## Calculated ionisation energy, band gap and mean nearest-neighbour distance of films with (001) faces that contain oxygen

The following table summarizes the ionisation energy, band gap and mean nearest-neighbour distance of 16 films with (001) faces that contain oxygen, as calculated with VASP at the PBEsol level.

| crystal | crystal structure | film | ionisation energy (eV) | band gap (eV) | mean nearest-neighbour distance (Å) |
|---|---|---|---|---|---|
| ZrHfO4(001) | P2/c | 5.3 Å | 5.927 | 3.8 | 2.0467 |
| MgO(001) | rock salt | 16.8 Å | 5.259 | 3.7 | 2.1005 |
| YAsO4(001) | I4_1/a | 8.4 Å | 7.412 | 3.7 | 1.8117 |
| LaScO3(001) | Pnma | 11.3 Å | 5.572 | 3.6 | 2.1166 |
| SiO2(001) | P4_12_12 | 8.8 Å | 8.069 | 3.6 | 1.5921 |
| CdSe2O5(001) | C2/c | 5.2 Å | 6.654 | 3.3 | 1.7696 |
| ScTaO4(001) | P2_1 | 10.3 Å | 4.551 | 3.3 | 1.9885 |
| ZrO2(001) | P4_2/mnm | 8.1 Å | 5.185 | 3.0 | 2.0064 |
| TiO2(001) | – | 9 Å, O at the surface | 6.652 | 2.6 | 1.8395 |
| Ba2ZnO3(001) | C2/c | 6.2 Å | 4.082 | 2.2 | 2.1332 |
| BaO(001) | rock salt | 16.8 Å | 3.164 | 2.0 | 2.6334 |
| Hf3SnO8(001) | Immm | 10.2 Å | 7.005 | 1.8 | 2.0062 |
| Zr2N2O(001) | Pnma | 8.4 Å | 5.426 | 1.7 | 2.0357 |
| Zr3Sn2O10(001) | – | 8 Å, Sn at the surface | 6.160 | 1.6 | 2.0118 |
| SrCuO2(001) | Cmcm | 7.8 Å | 3.965 | 0.6 | 2.0182 |
| CrO2(001) | P4_2/mnm | 5.8 Å | 6.160 | 0.6 | 1.7547 |

A tendency for the mean nearest-neighbour distance to be smaller in crystals whose ionisation energy is higher can be seen in the table. This tendency does not hold for ZrHfO4(001) and ScTaO4(001). Although ZrHfO4(001) has the higher ionisation energy of the two (5.927 eV against 4.551 eV), its mean nearest-neighbour distance, 2.0467 Å, is larger than that of ScTaO4(001), 1.9885 Å. Of all entries, SiO2(001) shows the highest ionisation energy (8.069 eV) and BaO(001) the lowest (3.164 eV).